For 8 crystals that contain phosphorus, the band gap, formation energy and mean nearest-neighbour distance were calculated with WC in Quantum ESPRESSO. The results are listed in the table below.

```
crystal           band gap (eV)  formation energy (eV/atom)  mean nearest-neighbour distance (Å)
LaP (rock salt)             0.0                       -1.57                               2.9922
SrMg2AsP (P3m1)             1.3                       -0.99                               2.7291
MoP (WC type)               0.0                       -0.75                               2.4468
Ba6AsPN2 (Fm-3m)            0.0                       -0.74                               2.8974
LaAlP2 (P3m1)               0.4                       -0.61                               2.4837
GaBAsP (Pmm2)               0.0                       -0.08                               2.1394
GaP (rock salt)             0.0                       -0.06                               2.5496
NaP3 (R-3m)                 0.8                        0.30                               2.2422
```

In most of the table, where the formation energy is higher, the mean nearest-neighbour distance is smaller. GaP and MoP run against this tendency. Although the formation energy of GaP is higher, -0.06 eV/atom as against -0.75 eV/atom, its mean nearest-neighbour distance (2.5496 Å) is larger than that of MoP (2.4468 Å). Calculations of this kind do not show whether all of these crystals can be made. Some of them exist only on paper.